For 8 crystals of space group R3m that contain arsenic, the table gives the band gaps as calculated with HSE06 using the unnamed plane-wave code. Structural relaxation preceded these calculations and used r2SCAN. The column of mean atomic mass is taken from the formula of each crystal.

```
crystal      band gap (eV)  mean atomic mass (u)
In7Sb6As             0.000                114.94
In5SbAsP3            0.000                 86.37
GaInAs2              0.443                 83.60
Ga5SbAsP3            0.584                 63.82
AlInAsP              1.560                 61.92
Al7Sb2As2P3          0.791                 48.23
Al5SbAsP3            0.723                 42.45
B5SbAsP3             0.741                 34.37
```

With one element replaced by the next in its group, the band gap drops each time: B5SbAsP3 0.741 eV, Al5SbAsP3 0.723 eV, Ga5SbAsP3 0.584 eV, In5SbAsP3 0.000 eV. Crystals with a higher mean atomic mass tend to have a smaller band gap, though not in every case. AlInAsP runs against this: its mean atomic mass is higher than that of Al5SbAsP3 (61.92 u against 42.45 u), yet its band gap is larger (1.560 eV against 0.723 eV). A mean band gap of 1.025 eV holds for the 3 crystals that contain aluminium, and one of 0.354 eV for the others.